# Films that contain titanium: electron affinity and ionisation energy

This table holds electron affinity and ionisation energy for 16 films that contain titanium. The values come from PBE calculations run in VASP. Structural relaxation was done beforehand, with PBEsol.

```
crystal          crystal structure                     film  electron affinity (eV)  ionisation energy (eV)
TiSiO4(100)                   Cmmm                   12.5 Å                    6.29                     7.5
ZrTiO4(001)                 I4_1/a                    7.8 Å                    4.32                     7.4
MgTiO3(11-20)                  R-3                   10.1 Å                    3.89                     6.8
TiO2(001)                 I4_1/amd                    9.6 Å                    4.72                     6.2
MgTi2O5(001)                  Cmcm                   10.0 Å                    3.83                     6.1
Hf2Ti2SeO7(100)                  –  12 Å, Se at the surface                    4.68                     6.0
HfTiO4(100)                   C2/m                   15.1 Å                    3.74                     5.9
TiSnSe4(110)                  Imma                   10.4 Å                    5.20                     5.7
Hf2Ti2TeO7(100)                  –  12 Å, Te at the surface                    4.60                     5.1
TiSiC2(11-20)                  R3m                    9.5 Å                    3.46                     4.2
TiPtGe2(100)                Pmn2_1                    3.7 Å                    4.16                     4.2
TiNiSi(110)           half-Heusler                    7.8 Å                    3.94                     4.1
TiNbCN(11-20)                 P3m1                    8.9 Å                    3.55                     3.6
TiSiGeC(11-20)                P3m1                    3.6 Å                    3.21                     3.5
TiInF4(110)                  P-43m                    7.2 Å                    2.93                     3.1
KTiSe2(11-20)                  R3m                    7.5 Å                    2.24                     2.3
```

Of all entries, TiSiO4(100) has the highest ionisation energy (7.5 eV) and KTiSe2(11-20) the lowest ionisation energy (2.3 eV). There is a tendency for the electron affinity to be larger in crystals whose ionisation energy is higher. An exception appears with MgTiO3(11-20) (ionisation energy 6.8 eV, electron affinity 3.89 eV) and TiSnSe4(110) (ionisation energy 5.7 eV, electron affinity 5.20 eV): the crystal with the higher ionisation energy, MgTiO3(11-20), has the smaller electron affinity.